The table below lists net spin moments per atom for 12 crystals that contain oxygen, calculated with r2SCAN in the unnamed code. Geometries come from an earlier relaxation with PBE. The average atomic mass column is taken from the chemical formula, not computed.

| crystal | mean atomic mass (u) | net moment per atom (μB) |
|---|---|---|
| FeCuTeO (P3m1) | 66 | 1.04 |
| Nd2PdO4 (I4/mmm) | 66 | 0.88 |
| BaCu2GeO4 (P-3m1) | 50 | 0.08 |
| GdScO3 (P-3m1) | 50 | 1.40 |
| Sr2ZrRuO6 (P4/mmm) | 46 | 0.21 |
| Zr2HfVO8 (Pmm2) | 45 | 0.08 |
| Zn4CdCuO6 (Cm) | 44 | 0.08 |
| Cr3WO8 (Pm) | 39 | 0.64 |
| Mn2FeO3 (P-3m1) | 36 | 0.00 |
| Cu4SiGeO8 (I-4) | 34 | 0.29 |
| Fe4O5 (Cmcm) | 34 | 2.00 |
| Li2MgMn3O8 (R-3m) | 24 | 0.64 |

I see no consistent connection between mean atomic mass and net spin moment per atom in these data. The largest net spin moment per atom in the table belongs to Fe4O5 (2.00 μB), the smallest to Mn2FeO3 (0.00 μB). These results don't establish that all the crystals can be made. A few exist only on paper.